Table of ionisation energy, electron affinity and band gap for films that contain aluminium

Calculations with PBE+D3, performed in CP2K, provide the ionisation energy, electron affinity and band gap of 13 films that contain aluminium, which are shown in the table. Before these calculations, the structures had been relaxed with PBE.

```json
[
  {"crystal": "Al3Ga3Sb3As2P(10-10)", "crystal structure": "P31m", "film": "18.8 Å", "ionisation energy (eV)": 4.43, "electron affinity (eV)": 3.94, "band gap (eV)": 0.49},
  {"crystal": "Al2Ga2InSb5(100)", "crystal structure": "Imm2", "film": "4.5 Å", "ionisation energy (eV)": 4.91, "electron affinity (eV)": 3.73, "band gap (eV)": 1.18},
  {"crystal": "Al2GaSb3(11-20)", "crystal structure": "P3m1", "film": "4.4 Å", "ionisation energy (eV)": 5.03, "electron affinity (eV)": 3.72, "band gap (eV)": 1.30},
  {"crystal": "AlGaInN3(11-20)", "crystal structure": "P3m1", "film": "4.9 Å", "ionisation energy (eV)": 5.11, "electron affinity (eV)": 4.36, "band gap (eV)": 0.75},
  {"crystal": "GaAlAs2(11-20)", "crystal structure": "R3m", "film": "8.1 Å", "ionisation energy (eV)": 5.20, "electron affinity (eV)": 4.07, "band gap (eV)": 1.14},
  {"crystal": "Al2Ga3As3P2(11-20)", "crystal structure": "R3m", "film": "8.0 Å", "ionisation energy (eV)": 5.31, "electron affinity (eV)": 4.14, "band gap (eV)": 1.17},
  {"crystal": "AlAs(110)", "crystal structure": "zinc blende", "film": "14.2 Å", "ionisation energy (eV)": 5.38, "electron affinity (eV)": 4.51, "band gap (eV)": 0.88},
  {"crystal": "Al4AsP3(11-20)", "crystal structure": "R3m", "film": "5.9 Å", "ionisation energy (eV)": 5.62, "electron affinity (eV)": 5.28, "band gap (eV)": 0.34},
  {"crystal": "AlN(110)", "crystal structure": "zinc blende", "film": "15.6 Å", "ionisation energy (eV)": 5.72, "electron affinity (eV)": 2.89, "band gap (eV)": 2.82},
  {"crystal": "GaAl3N4(11-20)", "crystal structure": "P3m1", "film": "6.3 Å", "ionisation energy (eV)": 5.88, "electron affinity (eV)": 3.38, "band gap (eV)": 2.49},
  {"crystal": "AlInO3(11-20)", "crystal structure": "R3c", "film": "7.8 Å", "ionisation energy (eV)": 6.67, "electron affinity (eV)": 4.98, "band gap (eV)": 1.69},
  {"crystal": "Al2O3(11-20)", "crystal structure": "R-3c", "film": "7.2 Å", "ionisation energy (eV)": 7.02, "electron affinity (eV)": 3.88, "band gap (eV)": 3.14},
  {"crystal": "AlPO4(001)", "crystal structure": "P2_1", "film": "9.0 Å", "ionisation energy (eV)": 7.81, "electron affinity (eV)": 4.11, "band gap (eV)": 3.70}
]
```

Crystals with a larger band gap tend to have a higher ionisation energy as well, although the relation is not strict. Not every pair follows this rule. With 1.18 eV against 0.34 eV, Al2Ga2InSb5(100) has a larger band gap than Al4AsP3(11-20), but its ionisation energy is lower: 4.91 eV compared with 5.62 eV.